The formation energy and volume per atom of 12 crystals that contain indium were calculated with VASP 6.6.1 at the PBEsol level and are collected in the table. The mean atomic mass follows from the formula alone and needs no calculation.

```
crystal                formation energy (eV/atom)  mean atomic mass (u)  volume per atom (Å³)
LaYIn2O6 (P3m1)                           −2.5086                    55                13.384
YSc2In2N5 (Imm2)                          −1.1011                    48                12.405
MnIn2CdCl6 (R3)                           −0.9516                    61                27.723
Al2InBP4 (Pmm2)                           −0.2943                    38                18.898
AlGaIn2As4 (R3m)                          −0.2578                    78                25.484
InCo2P (P2_1)                             −0.2188                    66                13.489
Ga6In6Sb2AsP9 (Pm)                        −0.2167                    71                24.148
Al2In2Sb3P (Pmm2)                         −0.1336                    85                29.291
Al2GaIn3Sb3As3 (P31m)                     −0.1092                    88                28.511
Ga2In2Sb3P (P3m1)                         −0.0969                    96                29.195
AlGa2In3Sb6 (Cm)                          −0.0776                   103                31.686
Al4In4Bi4As3P (Imm2)                      −0.0592                   104                29.391
```

The largest volume per atom belongs to AlGa2In3Sb6 (31.686 Å³), the smallest volume per atom to YSc2In2N5 (12.405 Å³). The volume per atom generally follows the mean atomic mass: where one is higher, the other is usually larger. The tendency does not hold for LaYIn2O6 against Al2InBP4: the mean atomic mass is higher for LaYIn2O6 (55 u against 38 u), whereas its volume per atom is smaller (13.384 Å³ against 18.898 Å³). Ga6In6Sb2AsP9 and MnIn2CdCl6 go against the tendency too. Although the mean atomic mass of Ga6In6Sb2AsP9 (71 u) is higher than that of MnIn2CdCl6 (61 u), the volume per atom of Ga6In6Sb2AsP9 (24.148 Å³) is smaller than that of MnIn2CdCl6 (27.723 Å³). The 5 crystals that contain antimony have a mean volume per atom of 28.566 Å³, against 20.111 Å³ for the rest.